Below are the effective electron mass, minimum direct gap, effective hole mass and density of 9 crystals of three elements. None of these numbers comes from experiment. They were all calculated in the unnamed code at the PBE+D3(BJ) level.

```
crystal	electron mass (mₑ)	minimum direct gap (eV)	hole mass (mₑ)	density (g/cm³)
Mo2TeSe3 (P3m1)	0.522	1.11	1.2	7.41
AgSbBr4 (P3m1)	2.168	1.15	1.1	4.88
NbInS4 (I-4)	0.559	1.23	1.0	3.61
Sn2SeS3 (P-3m1)	0.422	1.23	0.8	4.89
InSb3S6 (R3m)	0.227	0.43	0.7	4.80
NbSbS4 (I-4)	0.987	0.63	0.5	3.51
MgSnO2 (Imma)	0.296	1.80	0.5	4.43
Ga8Se7S (Cm)	0.125	0.88	0.2	4.93
GaInSe2 (R3m)	0.075	0.34	0.1	5.32
```

In this set, AgSbBr4 has the largest effective electron mass: 2.168 mₑ. GaInSe2 lies at the other end, with 0.075 mₑ. A rough rule holds in this set. A larger effective hole mass tends to come with a larger effective electron mass. Treat it as a tendency only. Here is a case that breaks the rule. Sn2SeS3 has an effective hole mass of 0.8 mₑ, NbSbS4 one of 0.5 mₑ. So the effective hole mass is larger for Sn2SeS3. Its effective electron mass is 0.422 mₑ, though, and that is smaller than 0.987 mₑ for NbSbS4.